Data set of mean nearest-neighbour distance and band gap for crystals that contain magnesium

This data set lists the mean nearest-neighbour distance and band gap of 12 crystals that contain magnesium, all calculated with r2SCAN in the unnamed plane-wave code.

<table>
<tr><th>crystal</th><th>mean nearest-neighbour distance (Å)</th><th>band gap (eV)</th></tr>
<tr><td>Mg3Zn2S5 (I4/mmm)</td><td>2.56</td><td>1.085</td></tr>
<tr><td>MgMoN2 (P6_3/mmc)</td><td>2.13</td><td>0.845</td></tr>
<tr><td>MgInAsSe (R3m)</td><td>2.61</td><td>1.030</td></tr>
<tr><td>MgZrTiO5 (Cmc2_1)</td><td>1.95</td><td>3.739</td></tr>
<tr><td>MgBi2O6 (C2/m)</td><td>2.02</td><td>0.431</td></tr>
<tr><td>MgRh (CsCl type)</td><td>2.68</td><td>0.000</td></tr>
<tr><td>BaMgGa (P4/nmm)</td><td>3.10</td><td>0.000</td></tr>
<tr><td>Ba3MgO (Pm-3m)</td><td>3.03</td><td>0.000</td></tr>
<tr><td>Sr2CaMgCu4As4 (C2/m)</td><td>2.63</td><td>0.000</td></tr>
<tr><td>MgGeN2 (Pna2_1)</td><td>1.91</td><td>3.348</td></tr>
<tr><td>Mg3SeS2 (P3m1)</td><td>2.47</td><td>3.396</td></tr>
<tr><td>Mg2VO3 (Immm)</td><td>2.09</td><td>2.114</td></tr>
</table>

Crystals with a larger mean nearest-neighbour distance mostly have a smaller band gap, though not in every case. Not every pair follows the trend. Mg3Zn2S5, whose mean nearest-neighbour distance is larger than that of MgBi2O6 (2.56 Å versus 2.02 Å), has a band gap of 1.085 eV, which is larger than the 0.431 eV found for MgBi2O6.